Computed outward shift of the neighbours and density of states near the Fermi level for ruthenium vacancies

We calculated the outward shift of the neighbours and density of states near the Fermi level of 19 ruthenium vacancies with r2SCAN in VASP, and the results are listed below.

```
crystal,crystal structure,defect,mean outward shift of neighbours (Å),DOS within 0.4 eV of the Fermi level (states/eV per atom)
AlAgRhRu,F-43m,"Ru vacancy, cell of 31 atoms",-0.10,0.95
RuB2,Pmmn,"Ru vacancy, cell of 23 atoms",-0.08,0.24
Ru2B3,P6_3/mmc,"Ru vacancy, cell of 39 atoms",-0.07,0.20
TiRu,CsCl type,"Ru vacancy, cell of 31 atoms",-0.06,0.34
NbAlRu2,Heusler,"Ru vacancy, cell of 31 atoms",-0.06,0.30
RuReB4,P-6m2,"Ru vacancy, cell of 23 atoms",-0.04,0.25
V2RuMo,Heusler,"Ru vacancy, cell of 31 atoms",-0.04,0.56
IrRu5,R32,"Ru vacancy (next to 3 Ir and 9 Ru), cell of 23 atoms",-0.02,0.90
Ir5Ru3,Amm2,"Ru vacancy (site 1 of 3), cell of 31 atoms",-0.02,0.96
TaRu3,Cu3Au type,"Ru vacancy, cell of 31 atoms",-0.02,1.04
GaRu,CsCl type,"Ru vacancy, cell of 31 atoms",-0.01,0.69
RuMoN2,P6_3/mmc,"Ru vacancy, cell of 31 atoms",0.01,0.62
AlRu,CsCl type,"Ru vacancy, cell of 31 atoms",0.02,0.66
Al4CuRu,R-3m,"Ru vacancy, cell of 23 atoms",0.03,0.37
Al4RhRu3,Im-3m,"Ru vacancy, cell of 31 atoms",0.03,0.55
Ru,fcc,"Ru vacancy, cell of 26 atoms",0.03,1.04
Ba3ZnRu2O9,P-3m1,"Ru vacancy, cell of 29 atoms",0.19,0.64
Ru3WO8,Pmmm,"Ru vacancy (site 1 of 3), cell of 23 atoms",0.23,0.54
RuC2,Pmmn,"Ru vacancy, cell of 23 atoms",0.27,0.51
```

In this table, the density of states near the Fermi level and the outward shift of the neighbours show no clear relation to each other.